For 13 vanadium-doped crystals, the table gives the maximum atomic spin moment and maximum gap near the Fermi level as obtained from PBE calculations carried out with GPAW.

<table>
<tr><th>crystal</th><th>crystal structure</th><th>defect</th><th>max. spin moment of an atom (μB)</th><th>max. gap near the Fermi level (eV)</th></tr>
<tr><td>HgWTeO6</td><td>P-42_1m</td><td>V-doped, cell of 36 atoms</td><td>0.7</td><td>1.864</td></tr>
<tr><td>ZrHf3O8</td><td>Pmm2</td><td>V-doped, cell of 24 atoms</td><td>0.9</td><td>2.047</td></tr>
<tr><td>Ti3MnO8</td><td>P6_3mc</td><td>V-doped, cell of 24 atoms</td><td>2.8</td><td>1.166</td></tr>
<tr><td>TiO2</td><td>Pnma</td><td>V-doped, cell of 24 atoms</td><td>0.9</td><td>2.349</td></tr>
<tr><td>MoSeS</td><td>–</td><td>V-doped, sheet, cell of 36 atoms</td><td>0.3</td><td>1.164</td></tr>
<tr><td>MgZnW2O8</td><td>P2</td><td>V-doped, cell of 48 atoms</td><td>0.1</td><td>2.649</td></tr>
<tr><td>SnSe2O6</td><td>Pa-3</td><td>V-doped, cell of 36 atoms</td><td>0.9</td><td>1.903</td></tr>
<tr><td>SnSiO4</td><td>P2</td><td>V-doped, cell of 36 atoms</td><td>0.7</td><td>2.795</td></tr>
<tr><td>HfGeO4</td><td>I4_1/a</td><td>V-doped, cell of 24 atoms</td><td>1.0</td><td>1.117</td></tr>
<tr><td>BaSnO3</td><td>cubic perovskite</td><td>V-doped, cell of 40 atoms</td><td>0.9</td><td>1.139</td></tr>
<tr><td>SiGeO4</td><td>Pnc2</td><td>V-doped, cell of 24 atoms</td><td>1.0</td><td>1.392</td></tr>
<tr><td>HfTi3O8</td><td>Cmmm</td><td>V-doped, cell of 24 atoms</td><td>0.9</td><td>1.244</td></tr>
<tr><td>NbSi2BiO8</td><td>I-4m2</td><td>V-doped, cell of 36 atoms</td><td>0.4</td><td>0.575</td></tr>
</table>

The maximum gap near the Fermi level ranges from 0.575 eV for V-doped NbSi2BiO8 to 2.795 eV for V-doped SnSiO4. The maximum gap near the Fermi level does not follow the maximum atomic spin moment in any recognisable way here.